**Results on band gaps for crystals of space group R3**

Calculations with CP2K at the PBE level have now been completed for 10 crystals of space group R3, and the table gives their band gaps. These results rest on structures relaxed earlier with r2SCAN. As for the mean atomic mass, it is given by the formula rather than computed. As is usual for PBE, the band gaps here are likely smaller than measured ones.

```
crystal      mean atomic mass (u)  band gap (eV)
Pd4Sb4Te3Se                114.54          0.000
Pd4Sb4TeSe3                106.44          0.000
Cd3Se2S                     87.87          0.701
Ru4Si3Ge                    70.15          0.196
Zn3Se2S                     64.36          1.468
MgCdGePbO6                  51.25          0.694
MgCdWGeO6                   48.92          1.723
MgHfCdGeO6                  48.38          3.068
LiTi2BiO6                   40.76          2.712
AlGa3O6                     33.21          3.418
```

For Cd3Se2S and MgCdGePbO6, the band gap is about the same (0.701 eV, 0.694 eV), while the mean atomic mass differs clearly (87.87 u, 51.25 u). Crystals with a larger band gap mostly have a lower mean atomic mass, though not in every case. For Cd3Se2S and Ru4Si3Ge, things go the other way: Cd3Se2S leads in band gap with 0.701 eV against 0.196 eV, but its mean atomic mass is higher, at 87.87 u compared with 70.15 u. For the rest of the table the mean band gap is 0.473 eV, whereas the 5 crystals that contain oxygen average 2.323 eV.